Listing of longitudinal speed of sound, elastic constant C44, bulk modulus and transverse speed of sound for crystals of space group R-3m

We calculate longitudinal speed of sound, elastic constant C44, bulk modulus and transverse speed of sound for 11 crystals of space group R-3m with MEAM, using LAMMPS, and list them below.

| crystal | longitudinal speed of sound (km/s) | C44 (GPa) | bulk modulus (GPa) | transverse speed of sound (km/s) |
|---|---|---|---|---|
| AlNi | 6.302 | 119 | 136.9 | 3.353 |
| CoNi3 | 6.067 | 81 | 203.8 | 3.231 |
| CuAg | 4.457 | 69 | 132.5 | 2.152 |
| Ni4Pd | 5.541 | 68 | 187.3 | 2.873 |
| Mn2Fe3Co3 | 5.932 | 59 | 195.3 | 2.878 |
| CoCu | 5.718 | 57 | 197.1 | 2.766 |
| CrCo3 | 5.875 | 55 | 205.3 | 2.779 |
| MnCo3 | 5.360 | 45 | 190.0 | 2.232 |
| FePd | 4.863 | 31 | 169.3 | 2.198 |
| MgAl | 6.169 | 26 | 50.0 | 3.322 |
| Mg | 5.965 | 17 | 36.9 | 3.281 |

The highest transverse speed of sound belongs to AlNi (3.353 km/s), the lowest to CuAg (2.152 km/s). A higher transverse speed of sound mostly goes with a higher longitudinal speed of sound.

Compare Ni4Pd with CoCu: the transverse speed of sound of Ni4Pd is higher at 2.873 km/s (against 2.766 km/s), but its longitudinal speed of sound of 5.541 km/s is lower than the 5.718 km/s of CoCu. Averaged over the 3 crystals that contain nickel, the transverse speed of sound is 3.152 km/s. The others average 2.701 km/s.